Below are ionisation energy and surface energy for 11 films with (11-20) faces. They come from calculations with PBEsol, carried out in the unnamed plane-wave code.

\begin{tabular}{lrrrr}
\hline
crystal & crystal structure & film & ionisation energy (eV) & surface energy (J/m²) \\
\hline
Ca2BrCl3(11-20) & P-6m2 & 7.1 Å & 6.34 & 0.1 \\
AgBr(11-20) & wurtzite & 17.4 Å & 6.07 & 0.1 \\
BeCdHgSe3(11-20) & P3m1 & 4.1 Å & 5.91 & 0.2 \\
ZnCdO2(11-20) & P3m1 & 6.7 Å & 5.86 & 0.8 \\
Be2CdHgS4(11-20) & P3m1 & 9.3 Å & 5.64 & 0.1 \\
HgZnTe2(11-20) & R3m & 4.4 Å & 5.21 & 0.2 \\
GaIn3N4(11-20) & R3m & 5.2 Å & 5.12 & 1.5 \\
In3P2N(11-20) & P3m1 & 5.9 Å & 5.08 & 0.7 \\
GaAs(11-20) & wurtzite & 12.0 Å & 5.03 & 0.6 \\
KBiS2(11-20) & R-3m & 6.1 Å & 4.26 & 0.6 \\
Y2ScGaN4(11-20) & R3m & 6.6 Å & 3.40 & 1.9 \\
\hline
\end{tabular}

Ca2BrCl3(11-20) has the highest ionisation energy here, at 6.34 eV, and Y2ScGaN4(11-20) the lowest, at 3.40 eV. On the whole, the ionisation energy falls as the surface energy rises: where the surface energy is higher, the ionisation energy is mostly lower. The tendency does not hold for GaIn3N4(11-20) and KBiS2(11-20). Although GaIn3N4(11-20) has the higher surface energy, 1.5 J/m² compared with 0.6 J/m², its ionisation energy of 5.12 eV is higher than the 4.26 eV of KBiS2(11-20). Taking the 3 crystals that contain gallium separately, their mean ionisation energy comes to 4.52 eV, while the others average 5.55 eV.